## Mean nearest-neighbour distance and lattice parameter b of crystals of space group Imm2 that contain nitrogen: calculated values

Listed below are 9 crystals of space group Imm2 that contain nitrogen together with their mean nearest-neighbour distance and lattice parameter b. These quantities were computed with PW91, and the calculations were run in SIESTA 5.4.2.

```
crystal     mean nearest-neighbour distance (Å)  b (Å)
Al7As2P3N2                               2.2395  3.751
Ga7As2P3N2                               2.2758  3.787
In7As2P3N2                               2.4691  4.107
Hf2TiCN2                                 2.2225  4.517
Hf2MoCN2                                 2.2122  4.517
ZrHf2CN2                                 2.2798  4.598
TaCrN2                                   2.1235  5.508
TaVN2                                    2.1467  5.564
TiTaN2                                   2.1954  5.604
```

Of all the entries, In7As2P3N2 shows the largest mean nearest-neighbour distance (2.4691 Å), while TaCrN2 shows the smallest mean nearest-neighbour distance (2.1235 Å). The table shows a tendency for the mean nearest-neighbour distance to decrease as the lattice parameter b increases, such that crystals with a larger lattice parameter b mostly have a smaller mean nearest-neighbour distance.

A counterexample is provided by In7As2P3N2 and Al7As2P3N2. With a lattice parameter b of 4.107 Å, In7As2P3N2 exceeds the 3.751 Å of Al7As2P3N2 in this respect, yet its mean nearest-neighbour distance is larger: 2.4691 Å, as opposed to 2.2395 Å for Al7As2P3N2. Descending one group of the periodic table in a single element gives the series Al7As2P3N2 2.2395 Å, Ga7As2P3N2 2.2758 Å, In7As2P3N2 2.4691 Å, along which the mean nearest-neighbour distance increases throughout.